The minimum direct gap, surface energy and electron affinity of films with (11-20) faces

The table lists the minimum direct gap, surface energy and electron affinity of 11 films with (11-20) faces, all calculated with PBE in Quantum ESPRESSO.

```
crystal            crystal structure    film  minimum direct gap (eV)  surface energy (J/m²)  electron affinity (eV)
Li3LaSeC(11-20)                 P3m1   6.1 Å                    1.024                    0.7                   2.197
Sc3AlN4(11-20)                  R-3m   6.3 Å                    1.530                    2.4                   2.543
BaMg2P2(11-20)                 P-3m1  13.2 Å                    1.580                    0.7                   2.609
Ca2TeSe(11-20)                  R-3m   6.5 Å                    1.059                    0.7                   2.973
Mg2SeS(11-20)                    R3m   4.1 Å                    3.380                    0.4                   3.256
Al2AsP(11-20)                    R3m   4.0 Å                    2.214                    0.6                   3.724
Ge2SnTe2Se(11-20)               P3m1   4.2 Å                    0.976                    0.2                   3.935
HgCdTe2(11-20)                  P3m1   7.0 Å                    1.339                    0.1                   3.979
ZnAlInS4(11-20)                  R3m   4.0 Å                    1.661                    0.2                   4.249
Ga2PN(11-20)                     R3m   7.1 Å                    1.027                    0.4                   4.359
Cd5Se4S(11-20)                   R3m   8.7 Å                    1.399                    0.3                   4.396
```

The surface energy and the electron affinity tend to move in opposite directions: a higher surface energy usually comes with a smaller electron affinity. Ga2PN(11-20) and Ge2SnTe2Se(11-20) go against the tendency. With 0.4 J/m² against 0.2 J/m², the surface energy of Ga2PN(11-20) is higher, while its electron affinity, 4.359 eV, is larger than that of Ge2SnTe2Se(11-20), 3.935 eV. The trend also fails for Cd5Se4S(11-20) relative to HgCdTe2(11-20). Although its surface energy is higher (0.3 J/m² versus 0.1 J/m²), Cd5Se4S(11-20) has an electron affinity of 4.396 eV, which is larger than the 3.979 eV of HgCdTe2(11-20).